This table gives the maximum atomic spin moment and gap between filled and empty levels of 10 point defects in crystals that contain fluorine. Every value was computed with r2SCAN+rVV10 using the unnamed code. Before the calculations, each structure was relaxed with PBEsol.

| crystal | crystal structure | defect | max. spin moment of an atom (μB) | gap between filled and empty levels (eV) |
|---|---|---|---|---|
| K2MnF4 | I4/mmm | H interstitial, cell of 29 atoms | 4.160 | 0.66 |
| RbKAl2F8 | Cmmm | F interstitial, cell of 25 atoms | 0.586 | 1.84 |
| Fe2TeSO8F2 | C2 | Ni-doped, cell of 28 atoms | 3.909 | 0.92 |
| KBe2BO3F2 | R32 | F vacancy, cell of 35 atoms | 0.052 | 0.99 |
| Na4CuPdF8 | P-1 | F vacancy (site 3 of 4), cell of 27 atoms | 0.762 | 0.23 |
| MnNiF4 | Cmmm | Mn vacancy, cell of 23 atoms | 4.080 | 0.08 |
| NiF2 | P4_2/mnm | F vacancy, cell of 23 atoms | 1.698 | 0.34 |
| BaSrIClF2 | Pm | 25% Te | 0.558 | 0.81 |
| Nb2Ag2N3F3 | C2 | 25% Co | 1.773 | 0.64 |
| PbClF | Pmmn | Se-doped, −2% biaxial strain in the (100) plane, cell of 24 atoms | 0.419 | 0.00 |

The H interstitial in K2MnF4 has the largest maximum atomic spin moment in the table, at 4.160 μB, and the F vacancy in KBe2BO3F2 the smallest, at 0.052 μB. No clear relation between maximum atomic spin moment and gap between filled and empty levels appears in this table.